The table lists the density, formation energy and mean nearest-neighbour distance of 13 crystals that contain lead. All values were calculated with PBE in VASP.

\begin{tabular}{lrrr}
\hline
crystal & density (g/cm³) & formation energy (eV/atom) & mean nearest-neighbour distance (Å) \\
\hline
CdPbTe2 (Pmn2\_1) & 6.85 & -0.3421 & 2.950 \\
SnPb3Te2Se2 (I4/mmm) & 7.41 & -0.4168 & 3.156 \\
SnPbSO2 (Amm2) & 7.34 & -0.8744 & 2.314 \\
BaHfSnPbO6 (I-4) & 8.51 & -2.3910 & 2.225 \\
ZrPbSe3 (P4mm) & 5.63 & -0.8533 & 2.651 \\
Hf3Ge2PbC2 (Cmm2) & 8.50 & 0.1710 & 2.300 \\
Pt5PbSb (P4/mmm) & 16.42 & -0.0815 & 2.836 \\
ZrPbTe3 (P4mm) & 5.77 & -0.4375 & 2.861 \\
Cd2PbSe2S (P-3m1) & 6.99 & -0.4986 & 2.872 \\
Ge5Pb (P3m1) & 5.86 & 0.1355 & 2.541 \\
Ge13Pb3 (P3m1) & 5.97 & 0.1621 & 2.550 \\
Pb4Bi2PN (Amm2) & 9.68 & 0.2850 & 2.812 \\
Rh6GePb (P-6m2) & 12.18 & -0.0334 & 2.731 \\
\hline
\end{tabular}

In this set, the density does not follow the formation energy in any clear way. The mean formation energy is -1.2274 eV/atom for the 3 crystals that contain tin. It is -0.1493 eV/atom for the remaining ones.